Calculated volume per atom, maximum zone-centre phonon frequency without LO shift and formation energy for crystals of space group Cmmm

This table holds calculated volume per atom, maximum zone-centre phonon frequency without LO shift and formation energy for 16 crystals of space group Cmmm. The calculations used PET-OMAD-S and were run in UPET 0.3.1.

```
crystal   volume per atom (Å³)  max. phonon at Γ, no LO shift (cm⁻¹)  formation energy (eV/atom)
MgGa2As2                20.200                                225.84                       0.105
Ga2HgAs2                20.417                                147.02                       0.071
AlW                     15.056                                353.09                       0.032
TaNb                    17.615                                169.41                       0.002
Ta5Mo                   17.215                                207.28                      -0.064
Ti2TaMo3                15.715                                234.99                      -0.089
TaMo3C4                 10.369                                708.67                      -0.106
HfNb2Si3                16.034                                385.68                      -0.440
TaW3Si8                 13.615                                405.04                      -0.451
W3MoSi8                 13.351                                422.68                      -0.484
WMoSi4                  13.324                                419.58                      -0.525
TlBiI4                  46.202                                117.90                      -0.606
Zr3VC4                  11.662                                736.54                      -0.760
CsAsBr4                 39.556                                200.29                      -0.935
YSc6InN8                11.728                                656.99                      -1.748
K6ICl5                  32.836                                184.17                      -1.894
```

Crystals with a higher maximum zone-centre phonon frequency without LO shift mostly have a smaller volume per atom. An exception to this is CsAsBr4. Its maximum zone-centre phonon frequency without LO shift (200.29 cm⁻¹) is higher than that of Ga2HgAs2 (147.02 cm⁻¹), yet its volume per atom (39.556 Å³) is larger than the 20.417 Å³ of Ga2HgAs2. At the top of the volume per atom range is TlBiI4 with 46.202 Å³, and at the bottom is TaMo3C4 with 10.369 Å³.